**Computed formation energy, lattice parameter a and band gap of crystals of space group P4_12_12**

For 13 crystals of space group P4_12_12 I computed formation energy, lattice parameter a and band gap at the r2SCAN level in VASP. The table gives the values.

```
crystal  formation energy (eV/atom)   a (Å)  band gap (eV)
TiO2                         -3.223  5.9119            3.8
GeSe2                        -0.248  6.2275            1.4
TeO2                         -1.126  4.8333            3.4
PbF2                         -2.533  5.1092            4.7
CdP4                         -0.133  5.2162            1.3
ZnP4                         -0.149  5.0135            1.2
SiTe2                        -0.022  6.5997            0.9
SiO2                         -3.051  4.9906            6.3
GeS2                         -0.350  5.9117            2.1
LiScO2                       -3.107  5.5952            4.8
GeO2                         -1.770  4.9815            4.1
GeTe2                         0.015  6.6885            0.6
LiAlO2                       -3.022  5.1535            5.5
```

- I find the highest formation energy for GeTe2 (0.015 eV/atom) and the lowest for TiO2 (-3.223 eV/atom).
- Crystals with a larger band gap mostly have a lower formation energy.
- LiAlO2 and TiO2 are an exception. LiAlO2 has the larger band gap (5.5 eV against 3.8 eV). Yet its formation energy is higher, at -3.022 eV/atom against -3.223 eV/atom.